The table lists effective hole mass and effective electron mass for 14 crystals of space group Cmcm. All values were calculated with PBEsol in VASP 6.6.1.

| crystal | hole mass (mₑ) | electron mass (mₑ) |
|---|---|---|
| RbAuSe | 0.7 | 0.4 |
| YSc2In2N5 | 0.4 | 0.3 |
| CsAg2Br3 | 1.1 | 0.3 |
| CsYHgSe3 | 0.4 | 0.2 |
| CsCu2Cl3 | 3.1 | 0.4 |
| SnSbClO2 | 0.8 | 0.3 |
| CsAgCl2 | 1.3 | 0.4 |
| YBiSeO2 | 0.6 | 0.5 |
| Li4ZrO4 | 2.1 | 0.7 |
| Y2HfO5 | 1.6 | 0.5 |
| BaCdSO | 0.6 | 0.2 |
| NaLiCrO4 | 2.9 | 5.4 |
| Na2SeO4 | 3.2 | 0.5 |
| Ta3N5 | 0.5 | 0.4 |

Sort the rows by effective electron mass, and the effective hole mass mostly rises along with it. One exception is YBiSeO2. Its effective electron mass is larger than that of CsAg2Br3, 0.5 mₑ against 0.3 mₑ. Yet its effective hole mass is smaller, 0.6 mₑ against 1.1 mₑ. Ta3N5 and SnSbClO2 are another exception. Ta3N5 has the larger effective electron mass, 0.4 mₑ against 0.3 mₑ. Yet its effective hole mass is smaller, 0.5 mₑ against 0.8 mₑ.